## Change in volume per atom and substitution energy in a set of point defects in crystals that contain scandium

This table gathers calculated change in volume per atom and substitution energy for 7 point defects in crystals that contain scandium. The calculations were done in the unnamed code with r2SCAN.

| crystal | crystal structure | defect | change in volume (%) | substitution energy (eV) |
|---|---|---|---|---|
| Sc4Ge3 | I-43d | Si-doped, cell of 28 atoms | −0.2 | 0.37 |
| Sc2C | CdI2 type | Si-doped, cell of 27 atoms | 4.2 | 1.95 |
| NaSc2AgTe4 | P4/mmm | I-doped, cell of 32 atoms | 1.0 | 0.26 |
| ScZrAgSe4 | Imma | Al-doped, cell of 28 atoms | −1.2 | 2.86 |
| CaSc2O4 | Cmcm | In-doped, cell of 42 atoms | −0.8 | 5.42 |
| ScZr3Co8 | R3m | Ti-doped, cell of 48 atoms | −0.5 | 0.15 |
| Sc7P3 | P6_3mc | Nb-doped, cell of 40 atoms | −0.9 | 0.18 |

For these crystals, the change in volume per atom and the substitution energy seem to vary independently of each other. The largest change in volume per atom belongs to Si-doped Sc2C (4.2 %). The smallest change in volume per atom belongs to Al-doped ScZrAgSe4 (−1.2 %).